For 7 crystals that contain nitrogen the table gives density and band gap, each value calculated at the PBE+D3(BJ) level with VASP.

```json
[
  {"crystal": "ScNbBr2N2 (Pmm2)", "density (g/cm³)": 4.54, "band gap (eV)": 0.846},
  {"crystal": "Ga2InAs2N (P3m1)", "density (g/cm³)": 5.61, "band gap (eV)": 0.000},
  {"crystal": "Al6PN5 (P-6m2)", "density (g/cm³)": 2.21, "band gap (eV)": 1.243},
  {"crystal": "AlBN2 (P-4m2)", "density (g/cm³)": 3.40, "band gap (eV)": 3.062},
  {"crystal": "Sr6AlGaN6 (P-6)", "density (g/cm³)": 4.42, "band gap (eV)": 0.564},
  {"crystal": "Al2InBN4 (Cm)", "density (g/cm³)": 4.74, "band gap (eV)": 1.551},
  {"crystal": "AlP3N4 (P-6m2)", "density (g/cm³)": 3.20, "band gap (eV)": 0.000}
]
```

Sorting by band gap leaves the densities scattered, so for this set there is no clear link between them.